# Calculated volume per atom, density and formation energy for crystals of three elements

Below are volume per atom, density and formation energy of 16 crystals of three elements. None of the values is measured. They were computed in UPET with PET-OMAD-S. The mean atomic mass column needs no calculation. The formula alone fixes it.

```
crystal           structure  volume per atom (Å³)  density (g/cm³)  mean atomic mass (u)  formation energy (eV/atom)
MgHgTe2                 R3m                33.947            5.871                   120                      -0.470
CdSnSb2                 R3m                34.259            5.752                   119                       0.039
RbSnI3     cubic perovskite                45.599            4.260                   117                      -1.011
Zn3Ga2Pt3              Pmm2                14.445           13.232                   115                      -0.384
Cd4Te3Se               C2/m                25.861            7.315                   114                      -0.306
BaPd2As2             I4/mmm                20.644            8.044                   100                      -0.758
MgSn2Br6              P-31m                30.625            4.465                    82                      -1.073
In5AsP4               I-4m2                25.957            4.944                    77                      -0.200
ZrHfC2                   Cm                12.486            9.766                    73                      -0.970
V5PbB2               I4/mcm                12.698            7.904                    60                      -0.274
Nb2CN                  C2/m                10.807            8.137                    53                      -0.937
YGa2N3                P-3m1                11.021            6.790                    45                      -0.635
TiNbN2                 C2/m                 9.929            7.057                    42                      -1.576
Sc5InN6                  Cm                13.370            4.385                    35                      -1.610
Si2SnC3                Imm2                14.265            4.092                    35                       0.555
Si2GeC2                 R3m                12.437            4.081                    31                       0.208
```

RbSnI3 has the largest volume per atom in the table: 45.599 Å³. TiNbN2 has the smallest: 9.929 Å³. Sorting by mean atomic mass roughly sorts by volume per atom too. The crystals with a higher mean atomic mass mostly show a larger volume per atom.

Compare Nb2CN with Sc5InN6. The mean atomic mass of Nb2CN is higher, at 53 u against 35 u. The volume per atom of Nb2CN is smaller, at 10.807 Å³ against 13.370 Å³. This breaks the trend. By mean atomic mass, RbSnI3 and Zn3Ga2Pt3 are almost equal, at 117 u and 115 u. By volume per atom, they are not, at 45.599 Å³ and 14.445 Å³.